Band gaps of crystals that contain scandium

The band gaps of 10 crystals that contain scandium were computed with LDA in VASP 6.6.1. The table collects the results. The structures used here had been relaxed with PBE. The mean atomic mass is not a calculated result. It follows from the formula.

| crystal | structure | band gap (eV) | mean atomic mass (u) |
|---|---|---|---|
| Sc2Ta2GaAs | F222 | 0.0 | 99 |
| Sc2GeTe4 | I-4m2 | 0.1 | 96 |
| SrSc2HfGe2 | I4mm | 0.0 | 84 |
| ScNbSi2 | Pmc2_1 | 0.0 | 49 |
| Y6ScGaN8 | C2/m | 0.3 | 48 |
| Sc2CuPbO6 | P-6m2 | 0.0 | 46 |
| YSc2InN4 | C2/m | 0.8 | 44 |
| Sc2CoIrO6 | C2/m | 0.2 | 44 |
| Sc2ZrHfO7 | Cmc2_1 | 2.9 | 43 |
| YSc2Al3O9 | Cmmm | 1.5 | 27 |

Crystals with a higher mean atomic mass mostly have a smaller band gap. An exception is Sc2GeTe4. Its mean atomic mass is higher than that of Sc2CuPbO6 (96 u against 46 u), but its band gap is larger: 0.1 eV against 0.0 eV. Crystals that contain oxygen (4 of them) have a mean band gap of 1.1 eV, compared with 0.2 eV for the others.